# Results for crystals that contain tellurium: basal-plane product of resistivity and mean free path, mean nearest-neighbour distance and Drude plasma energy

Listed below are the basal-plane product of resistivity and mean free path, mean nearest-neighbour distance and Drude plasma energy of 12 crystals that contain tellurium, each computed at the r2SCAN level with the unnamed plane-wave code.

```
crystal  structure  basal-plane product of resistivity and mean free path (×10⁻¹⁶ Ω m²)  mean nearest-neighbour distance (Å)  Drude plasma energy (eV)
NiTeSe        P3m1                                                                 17.0                               2.4722                       4.3
CoTe2    CdI2 type                                                                 12.6                               2.5423                       4.5
PtTeSe        P3m1                                                                 40.2                               2.6084                       2.5
PdTeSe        P3m1                                                                 15.1                               2.6182                       4.7
NiTe     NiAs type                                                                 10.2                               2.6513                       5.8
PdPtTe4      P-3m1                                                                 17.2                               2.7121                       4.4
SiTe2    CdI2 type                                                                 15.0                               2.7182                       3.5
PdTe2    CdI2 type                                                                 13.5                               2.7188                       5.3
PdTe     NiAs type                                                                 13.3                               2.8092                       5.6
PtTe     NiAs type                                                                 10.7                               2.8152                       7.1
ZrTe     NiAs type                                                                 34.1                               2.9312                       2.7
AsTe2    CdI2 type                                                                  7.8                               2.9362                       9.3
```

The basal-plane product of resistivity and mean free path ranged from 7.8 ×10⁻¹⁶ Ω m² for AsTe2 to 40.2 ×10⁻¹⁶ Ω m² for PtTeSe. In most cases, a higher Drude plasma energy was accompanied by a smaller basal-plane product of resistivity and mean free path. For PdPtTe4 and SiTe2, the relation was reversed: PdPtTe4 had the higher Drude plasma energy (4.4 eV, compared with 3.5 eV), yet its basal-plane product of resistivity and mean free path (17.2 ×10⁻¹⁶ Ω m²) was larger than that of SiTe2 (15.0 ×10⁻¹⁶ Ω m²). Averaged over the 3 crystals that contain selenium, the basal-plane product of resistivity and mean free path was 24.1 ×10⁻¹⁶ Ω m², whereas the average over the rest was 14.9 ×10⁻¹⁶ Ω m².